This table gives surface energy and minimum direct gap for 12 films that contain cadmium. They were computed in VASP at the PBE level.

```
crystal	crystal structure	film	surface energy (J/m²)	minimum direct gap (eV)
ZnCdO2(010)	Pmc2_1	18.2 Å	0.74	0.35
Mg2CdO3(010)	Immm	9.0 Å	0.61	1.75
Cd2As2O7(110)	C2/m	5.6 Å	0.45	2.07
SrCd2Sb2(11-20)	P-3m1	7.2 Å	0.45	0.37
CdSe(110)	zinc blende	8.7 Å	0.26	1.36
Cd3SeS2(11-20)	P3m1	4.3 Å	0.25	2.03
Zn3CdSe2S2(11-20)	P3m1	8.0 Å	0.22	1.92
MgZn2CdTe4(010)	Cm	4.5 Å	0.19	2.30
Mg2CdHgTe4(010)	Cm	4.7 Å	0.19	2.07
HgCdTe2(11-20)	R3m	9.4 Å	0.15	0.90
Cd2SnTe3(100)	I4/mmm	4.4 Å	0.14	1.01
Be2Cd2TeS3(11-20)	P3m1	7.8 Å	-0.17	1.65
```

At 0.74 J/m², the surface energy of ZnCdO2(010) is the highest in the table. The lowest is that of Be2Cd2TeS3(11-20), at -0.17 J/m². The surface energy and the minimum direct gap show no clear relation in this table. Of the crystals, 3 contain oxygen. Their mean surface energy is 0.60 J/m², compared with 0.19 J/m² for the remainder.